The table below gathers 9 crystals of space group R-3m that contain nitrogen and gives their volume per atom, minimum direct gap, effective hole mass and effective electron mass, all calculated with PBE in VASP 6.6.1.

| crystal | volume per atom (Å³) | minimum direct gap (eV) | hole mass (mₑ) | electron mass (mₑ) |
|---|---|---|---|---|
| Zr5SnN8 | 13.772 | 1.371 | 0.6 | 0.416 |
| Sc8AlInN10 | 11.395 | 1.172 | 0.6 | 0.320 |
| CaCN2 | 14.864 | 4.362 | 0.9 | 0.618 |
| Y6ScInN8 | 14.114 | 0.899 | 0.6 | 0.289 |
| Y2Hf2InN5 | 14.452 | 1.053 | 0.7 | 0.229 |
| Hf5SnN8 | 13.398 | 1.638 | 0.6 | 0.320 |
| YAl4N5 | 9.661 | 1.294 | 0.5 | 0.490 |
| YSc2Al2N5 | 10.927 | 1.433 | 0.4 | 0.316 |
| Ta3Al3N8 | 11.049 | 1.594 | 0.7 | 0.402 |

Broadly speaking, a larger effective hole mass goes hand in hand with a larger volume per atom in this table. Ta3Al3N8 and Zr5SnN8 go against the tendency: Ta3Al3N8 has the larger effective hole mass of the two (0.7 mₑ against 0.6 mₑ), while its volume per atom is smaller (11.049 Å³ against 13.772 Å³). Taken as a group, the 4 crystals that contain aluminium reach an average volume per atom of 10.758 Å³, whereas the rest average 14.120 Å³. At one end of the range stands CaCN2, whose volume per atom of 14.864 Å³ is the largest here. At the other end is YAl4N5, with 9.661 Å³.